For 12 films with (100) faces that contain germanium I ran PET-OMat-S calculations in UPET 0.3.1 to get the mean nearest-neighbour distance and surface energy. The values are in the table.

| crystal | crystal structure | film | mean nearest-neighbour distance (Å) | surface energy (J/m²) |
|---|---|---|---|---|
| CoGe(100) | C2/m | 5.8 Å | 2.36 | 1.66 |
| Hf2Si3Ge(100) | C2 | 8.8 Å | 2.61 | 1.55 |
| Ni2SiGe(100) | Pmn2_1 | 8.5 Å | 2.30 | 1.52 |
| YCo2Ge2(100) | I4/mmm | 3.9 Å | 2.41 | 1.48 |
| TiGe2(100) | Fddd | 6.2 Å | 2.57 | 1.48 |
| Si2GeSnC2(100) | Imm2 | 6.2 Å | 2.02 | 1.45 |
| CoIrGe2(100) | P2_1 | 14.2 Å | 2.39 | 1.32 |
| NiPdSiGe(100) | Pmn2_1 | 10.1 Å | 2.36 | 1.20 |
| LaNi2Ge2(100) | I4/mmm | 6.2 Å | 2.48 | 1.18 |
| TiNiGe2(100) | Pmn2_1 | 3.9 Å | 2.44 | 1.04 |
| GeO2(100) | P4_2/mnm | 11.1 Å | 1.88 | 0.84 |
| GeSn(100) | C2/m | 16.1 Å | 2.75 | 0.32 |

Of all rows, GeSn(100) shows the largest mean nearest-neighbour distance, at 2.75 Å. The smallest mean nearest-neighbour distance belongs to GeO2(100), at 1.88 Å. The mean nearest-neighbour distance does not follow the surface energy in any obvious way here.